## Crystals that contain barium: formation energy and band gap

Take 9 crystals that contain barium. Their formation energy and band gap, as listed below, were obtained from r2SCAN calculations in VASP. One column is different. The mean atomic mass comes from the formula, not from the calculations.

| crystal | formation energy (eV/atom) | mean atomic mass (u) | band gap (eV) |
|---|---|---|---|
| RbKBa3Sr3 (Pm) | 0.12 | 100 | 0.000 |
| Ba3Ge2Pb7 (C2/m) | -0.43 | 167 | 0.000 |
| BaAgBi (P6_3/mmc) | -0.80 | 151 | 0.000 |
| BaMo3Se3 (P6_3/m) | -0.98 | 95 | 0.000 |
| Ba2RuSnO6 (Fm-3m) | -2.24 | 59 | 0.000 |
| BaSr2Sn3O9 (P4/mmm) | -2.49 | 54 | 1.908 |
| Ba2TaSnO6 (P4/mmm) | -2.83 | 67 | 0.000 |
| BaLiTiNbO6 (F-43m) | -3.05 | 38 | 2.092 |
| BaSrZrHfO6 (F-43m) | -3.68 | 59 | 3.991 |

In the table, RbKBa3Sr3 has the highest formation energy. That value is 0.12 eV/atom. At the other end sits BaSrZrHfO6, with -3.68 eV/atom. Now compare the formation energy with the mean atomic mass. Crystals whose formation energy is higher mostly have a higher mean atomic mass too. This is a tendency, not a strict rule.

Ba2RuSnO6 and Ba2TaSnO6 break the pattern. The formation energy of Ba2RuSnO6 is higher: -2.24 eV/atom against -2.83 eV/atom. But its mean atomic mass is lower: 59 u against 67 u. Group the crystals. The 5 that contain oxygen have a mean formation energy of -2.86 eV/atom. The remaining ones have a mean of -0.52 eV/atom.